Volume per atom and net spin moment per atom of crystals of space group Im-3

Below are the volume per atom and net spin moment per atom of 11 crystals of space group Im-3, all calculated in VASP at the PBE level.

```json
[
  {"crystal": "CaMn4Cu3O12", "volume per atom (Å³)": 9.53, "net moment per atom (μB)": 0.5},
  {"crystal": "YTi4Cu3O12", "volume per atom (Å³)": 10.43, "net moment per atom (μB)": 0.1},
  {"crystal": "CaCu3Os4O12", "volume per atom (Å³)": 10.71, "net moment per atom (μB)": 0.2},
  {"crystal": "NaFe4As12", "volume per atom (Å³)": 17.17, "net moment per atom (μB)": 0.2},
  {"crystal": "YMn4As12", "volume per atom (Å³)": 17.88, "net moment per atom (μB)": 0.3},
  {"crystal": "Lu12InNi6", "volume per atom (Å³)": 22.30, "net moment per atom (μB)": 0.0},
  {"crystal": "LaCo4Sb12", "volume per atom (Å³)": 23.01, "net moment per atom (μB)": 0.0},
  {"crystal": "Y12InNi6", "volume per atom (Å³)": 24.19, "net moment per atom (μB)": 0.0},
  {"crystal": "BaMn4Sb12", "volume per atom (Å³)": 24.34, "net moment per atom (μB)": 0.4},
  {"crystal": "CaV4Sb12", "volume per atom (Å³)": 26.31, "net moment per atom (μB)": 0.5},
  {"crystal": "La12CdNi6", "volume per atom (Å³)": 28.10, "net moment per atom (μB)": 0.0}
]
```

La12CdNi6 has the largest volume per atom in the table, 28.10 Å³, and CaMn4Cu3O12 the smallest, 9.53 Å³. The volume per atom does not follow the net spin moment per atom in any clear way here.